**Densities across crystals of four elements**

This entry covers 15 crystals of four elements. Their densities come from PBEsol calculations run in VASP. The mean atomic mass in the table is not a calculated result. It follows directly from the formula.

```
crystal             density (g/cm³)  mean atomic mass (u)
K2H2SO (Pm)                     1.9                 21.38
SrMgFeH6 (F-43m)                3.5                 19.31
Li2NbVO6 (Fm-3m)                3.8                 25.37
ScTi2TlS6 (Pmm2)                4.2                 53.74
YInB2N4 (P2/m)                  4.5                 35.17
K2BaSnO4 (C2/m)                 4.8                 49.78
Al2Ga3InAs6 (P3m1)              4.8                 68.96
Al4Ga4SbN7 (Pm)                 4.9                 37.91
GaIn3Sb3P (Pmm2)                5.5                101.30
Ba2Sn2Te3Se3 (Cm)               5.6                113.18
ZrHfGe2O6 (P4mm)                6.2                 51.10
HfTi2TaO8 (Pmmm)                7.2                 48.60
BaPd2AsP (Cmm2)                 7.3                 91.21
MnInCdCu (P4mm)                 8.8                 86.43
Hf4Mo2CN5 (P-3m1)              12.5                 82.33
```

Looking at the density, K2H2SO is at the low end of the table with 1.9 g/cm³ and Hf4Mo2CN5 at the high end with 12.5 g/cm³. A higher density tends to come with a higher mean atomic mass in this table. Al4Ga4SbN7 does not fit this tendency. Its density is higher than that of ScTi2TlS6 (4.9 g/cm³ against 4.2 g/cm³), yet its mean atomic mass is lower (37.91 u against 53.74 u). The lower density of ScTi2TlS6 comes from the room its atoms take up, 21.126 Å³ per atom against 12.913 Å³ for Al4Ga4SbN7. This outweighs their greater mass, since density is mean atomic mass divided by volume per atom. HfTi2TaO8 and Al2Ga3InAs6 are a further exception. HfTi2TaO8 has the higher density (7.2 g/cm³ against 4.8 g/cm³), yet its mean atomic mass is lower (48.60 u against 68.96 u). The atoms in Al2Ga3InAs6 are spread over more space than those in HfTi2TaO8, with 23.665 Å³ per atom against 11.285 Å³. That is why Al2Ga3InAs6 ends up less dense despite its heavier atoms, since density is mean atomic mass over volume per atom.